Listed below are 8 crystals that contain selenium together with their density, volume per atom and maximum zone-centre phonon frequency without LO shift, as calculated in the unnamed code at the r2SCAN level.

```
crystal            density (g/cm³)  volume per atom (Å³)  max. phonon at Γ, no LO shift (cm⁻¹)
Hg2TeSe (R3m)                7.762                 32.50                                 158.6
CdSe (P4_2/mnm)              5.240                 30.33                                 191.5
SnPb3Se2S2 (Pmmm)            7.235                 27.61                                 196.6
Sc2Se3 (C2/m)                4.460                 24.34                                 300.5
Al3InSe4 (Pm-3m)             4.913                 21.62                                 179.8
AlGaCu2Se2S2 (C2)            4.622                 20.02                                 417.5
HfSe (WC type)              11.057                 19.33                                 215.1
SrCuSeF (P4/nmm)             5.703                 18.13                                 305.1
```

- Of the crystals listed, AlGaCu2Se2S2 has the highest maximum zone-centre phonon frequency without LO shift (417.5 cm⁻¹) and Hg2TeSe the lowest (158.6 cm⁻¹).
- The volume per atom and the maximum zone-centre phonon frequency without LO shift tend to move in opposite directions: a larger volume per atom mostly goes with a lower maximum zone-centre phonon frequency without LO shift.
- Compare SnPb3Se2S2 with Al3InSe4. The volume per atom is 27.61 Å³ for SnPb3Se2S2 and 21.62 Å³ for Al3InSe4, so SnPb3Se2S2 has the larger volume per atom, but its maximum zone-centre phonon frequency without LO shift is higher: 196.6 cm⁻¹ against 179.8 cm⁻¹.